Fermi velocity and density of states near the Fermi level for a set of crystals that contain aluminium

We calculated the Fermi velocity and density of states near the Fermi level of 15 crystals that contain aluminium with WC, using SIESTA 5.4.2. The results are collected in the table. All structures come from a preceding relaxation carried out with PBE. The mean atomic mass column needs no calculation, since it follows from the formula alone.

```
crystal   structure  mean Fermi velocity (×10⁵ m/s)  DOS within 0.2 eV of the Fermi level (states/eV per atom)  mean atomic mass (u)
AlNi      CsCl type                            6.94                                                      0.423                  42.8
AlCo      CsCl type                            3.14                                                      0.446                  43.0
AlCo           R-3m                            3.28                                                      0.924                  43.0
Al2CoCu         R3m                            3.08                                                      0.774                  44.1
ZnAl           R-3m                           14.56                                                      0.311                  46.2
AlGaAsN        Pmm2                            4.72                                                      0.165                  46.4
AlCoNi         P3m1                            2.17                                                      1.048                  48.2
AlNiCu         Imm2                            6.16                                                      0.477                  49.7
AlCoCu         P3m1                            2.50                                                      0.885                  49.8
AlGaSbN        Pmm2                            7.39                                                      0.313                  58.1
AlBSbAs         R3m                            3.93                                                      0.190                  58.6
MnAlNiPd       P4mm                            5.07                                                      0.525                  61.8
AlCoAg         P3m1                            2.98                                                      0.792                  64.6
AlCuAg         I4mm                           10.94                                                      0.232                  66.1
AlCuPt         Imm2                            9.19                                                      0.295                  95.2
```

Crystals with a higher Fermi velocity mostly have a lower density of states near the Fermi level. Compare AlNi with AlBSbAs. The Fermi velocity of AlNi is higher (6.94 ×10⁵ m/s against 3.93 ×10⁵ m/s), while its density of states near the Fermi level is higher (0.423 states/eV per atom against 0.190 states/eV per atom), contrary to the tendency. Whether each of these crystals can be made is not something these calculations answer. Some of them exist only on paper.